**Band gaps across a set of crystals that contain lutetium**

Calculations with r2SCAN in GPAW 26.7.0 provide the band gaps of the 13 crystals that contain lutetium gathered in the table below. The geometries on which these values rest were obtained earlier by relaxation with PBEsol. Of the quantities in the table, only the mean atomic mass is not a calculated result, being given by the formula of each crystal.

| crystal | structure | mean atomic mass (u) | band gap (eV) |
|---|---|---|---|
| LaLuAl2O6 | Imm2 | 46 | 5.0 |
| LaLuAl2O6 | R32 | 46 | 5.6 |
| LuVO4 | I4_1/a | 48 | 2.9 |
| Lu2ScAlO6 | P4/mmm | 52 | 3.2 |
| Lu2YScO6 | R32 | 58 | 3.5 |
| LuH2 | fluorite | 59 | 0.0 |
| LuAlP2 | P3m1 | 66 | 1.9 |
| Ba2LuTaO6 | Fm-3m | 73 | 3.9 |
| LiLuCu2 | Heusler | 77 | 0.0 |
| RbLuS2 | R-3m | 81 | 2.6 |
| CsLu2AsC | P4mm | 114 | 0.8 |
| LuZnSn | Ima2 | 120 | 0.0 |
| LuTlCu2 | Heusler | 127 | 0.0 |

Comparing the mean atomic mass with the band gap, one finds that a higher mean atomic mass goes with a smaller band gap in most of the table. The tendency does not hold everywhere. Compared with LuH2, RbLuS2 has the higher mean atomic mass (81 u against 59 u) but a band gap that is larger, 2.6 eV against 0.0 eV. Although the mean atomic mass of Lu2YScO6 (58 u) is close to that of LuH2 (59 u), the two are clearly apart in band gap, with 3.5 eV against 0.0 eV. Among the 6 crystals that contain oxygen, the band gap is 4.0 eV on average, while the remaining crystals give a mean of 0.8 eV.